Below are 8 crystals of three elements with their density and formation energy. Each value was computed in VASP at the r2SCAN level.

<table>
<tr><th>crystal</th><th>structure</th><th>density (g/cm³)</th><th>formation energy (eV/atom)</th></tr>
<tr><td>ZnGeO3</td><td>R-3c</td><td>5.57</td><td>-1.5433</td></tr>
<tr><td>Hf3TiSe8</td><td>P1</td><td>7.57</td><td>-1.2785</td></tr>
<tr><td>CaCuAs</td><td>P-62m</td><td>5.23</td><td>-0.8432</td></tr>
<tr><td>TiTa5C6</td><td>C2/m</td><td>12.89</td><td>-0.8065</td></tr>
<tr><td>KBrO3</td><td>R3m</td><td>3.31</td><td>-0.7309</td></tr>
<tr><td>Cs3AgS</td><td>P6_3/mmc</td><td>3.29</td><td>-0.5814</td></tr>
<tr><td>Na6BiAs</td><td>P4/mmm</td><td>3.55</td><td>-0.4909</td></tr>
<tr><td>Pd7Si2Ge2</td><td>P3m1</td><td>8.93</td><td>-0.4129</td></tr>
</table>

The formation energy spans from -1.5433 eV/atom for ZnGeO3 to -0.4129 eV/atom for Pd7Si2Ge2. The density gives no useful guide to the formation energy for these crystals.